# Computed minimum optical phonon frequency, mean nearest-neighbour distance, density and maximum zone-centre phonon frequency without LO shift for a set of crystals that contain aluminium

For 13 crystals that contain aluminium, the minimum optical phonon frequency, mean nearest-neighbour distance, density and maximum zone-centre phonon frequency without LO shift were calculated with PET-OMat-S, using UPET. The results are given in the table below.

```json
[
  {"crystal": "AlBN2 (R3m)", "min. optical phonon at Γ (cm⁻¹)": 308.9, "mean nearest-neighbour distance (Å)": 1.6498, "density (g/cm³)": 3.3, "max. phonon at Γ, no LO shift (cm⁻¹)": 1001.12},
  {"crystal": "AlAsO4 (P-42_1m)", "min. optical phonon at Γ (cm⁻¹)": -26.0, "mean nearest-neighbour distance (Å)": 1.8424, "density (g/cm³)": 4.9, "max. phonon at Γ, no LO shift (cm⁻¹)": 769.47},
  {"crystal": "Al2InN3 (P3m1)", "min. optical phonon at Γ (cm⁻¹)": 113.2, "mean nearest-neighbour distance (Å)": 1.9351, "density (g/cm³)": 4.7, "max. phonon at Γ, no LO shift (cm⁻¹)": 766.48},
  {"crystal": "ScAlInN3 (P4mm)", "min. optical phonon at Γ (cm⁻¹)": -202.8, "mean nearest-neighbour distance (Å)": 2.1466, "density (g/cm³)": 5.7, "max. phonon at Γ, no LO shift (cm⁻¹)": 746.32},
  {"crystal": "YAlGa2N4 (C2/m)", "min. optical phonon at Γ (cm⁻¹)": 40.3, "mean nearest-neighbour distance (Å)": 2.0826, "density (g/cm³)": 5.8, "max. phonon at Γ, no LO shift (cm⁻¹)": 660.63},
  {"crystal": "TaAl5Si2C4 (P-3m1)", "min. optical phonon at Γ (cm⁻¹)": 34.8, "mean nearest-neighbour distance (Å)": 2.1849, "density (g/cm³)": 4.8, "max. phonon at Γ, no LO shift (cm⁻¹)": 602.85},
  {"crystal": "AlGaSbP (Pm)", "min. optical phonon at Γ (cm⁻¹)": 51.5, "mean nearest-neighbour distance (Å)": 2.4644, "density (g/cm³)": 4.1, "max. phonon at Γ, no LO shift (cm⁻¹)": 403.84},
  {"crystal": "Al2In4As3P3 (Pmm2)", "min. optical phonon at Γ (cm⁻¹)": 44.2, "mean nearest-neighbour distance (Å)": 2.5263, "density (g/cm³)": 4.4, "max. phonon at Γ, no LO shift (cm⁻¹)": 385.80},
  {"crystal": "Al2Co2CuRh (P-4m2)", "min. optical phonon at Γ (cm⁻¹)": -115.0, "mean nearest-neighbour distance (Å)": 2.4206, "density (g/cm³)": 6.1, "max. phonon at Γ, no LO shift (cm⁻¹)": 380.34},
  {"crystal": "NbAl12 (Im-3)", "min. optical phonon at Γ (cm⁻¹)": 125.0, "mean nearest-neighbour distance (Å)": 2.7699, "density (g/cm³)": 3.1, "max. phonon at Γ, no LO shift (cm⁻¹)": 316.16},
  {"crystal": "CaAl2 (I4/mmm)", "min. optical phonon at Γ (cm⁻¹)": 163.5, "mean nearest-neighbour distance (Å)": 2.9385, "density (g/cm³)": 2.3, "max. phonon at Γ, no LO shift (cm⁻¹)": 271.72},
  {"crystal": "Al3Sb (I4/mmm)", "min. optical phonon at Γ (cm⁻¹)": -61.8, "mean nearest-neighbour distance (Å)": 2.9001, "density (g/cm³)": 4.2, "max. phonon at Γ, no LO shift (cm⁻¹)": 208.94},
  {"crystal": "AlGa3 (I4/mmm)", "min. optical phonon at Γ (cm⁻¹)": 52.9, "mean nearest-neighbour distance (Å)": 2.9405, "density (g/cm³)": 5.4, "max. phonon at Γ, no LO shift (cm⁻¹)": 174.51}
]
```

At the upper end of the density values is Al2Co2CuRh, with 6.1 g/cm³. At the lower end is CaAl2, with 2.3 g/cm³. In most cases, a higher density goes together with a lower minimum optical phonon frequency. Compare AlGa3 and Al3Sb: the density is higher for AlGa3 (5.4 g/cm³ as opposed to 4.2 g/cm³), yet the minimum optical phonon frequency of AlGa3 is higher, at 52.9 cm⁻¹ against -61.8 cm⁻¹. Negative values in the phonon frequency table are the usual way of listing imaginary frequencies. Any such entry means the structure, as given, is not stable.